## A look at formation energy, minimum direct gap and density in crystals of space group Cm

Each of the 13 crystals of space group Cm in this table comes with its formation energy, minimum direct gap and density, as calculated with optB88-vdW in CP2K 2026.2.

| crystal | formation energy (eV/atom) | minimum direct gap (eV) | density (g/cm³) |
|---|---|---|---|
| HfSn2Se3S3 | −0.74 | 0.63 | 5.45 |
| Sc2Al3GaN6 | −1.46 | 1.78 | 4.60 |
| ZrHfSe2S2 | −1.61 | 0.64 | 5.62 |
| Sc2Ge2Te5 | −0.73 | 1.18 | 5.37 |
| Sc2GaB3N6 | −1.00 | 1.17 | 3.71 |
| Y3Sc2GaN6 | −1.72 | 0.93 | 5.32 |
| HfSiGeN4 | −0.87 | 0.32 | 7.17 |
| SiGeSnN4 | −0.13 | 0.94 | 6.00 |
| ZrSn2Se3S3 | −0.73 | 0.53 | 4.77 |
| Ge2Bi2Te5 | −0.13 | 0.31 | 6.38 |
| WMoS4 | −1.10 | 1.64 | 6.19 |
| GeSn2Se3S3 | −0.29 | 0.58 | 4.88 |
| Hf4TeSe2S5 | −1.63 | 0.17 | 6.62 |

Knowing the minimum direct gap of a crystal here tells you little about its formation energy. Although the minimum direct gap of HfSn2Se3S3 (0.63 eV) is close to that of ZrHfSe2S2 (0.64 eV), the two differ clearly in formation energy: −0.74 eV/atom for HfSn2Se3S3, −1.61 eV/atom for ZrHfSe2S2.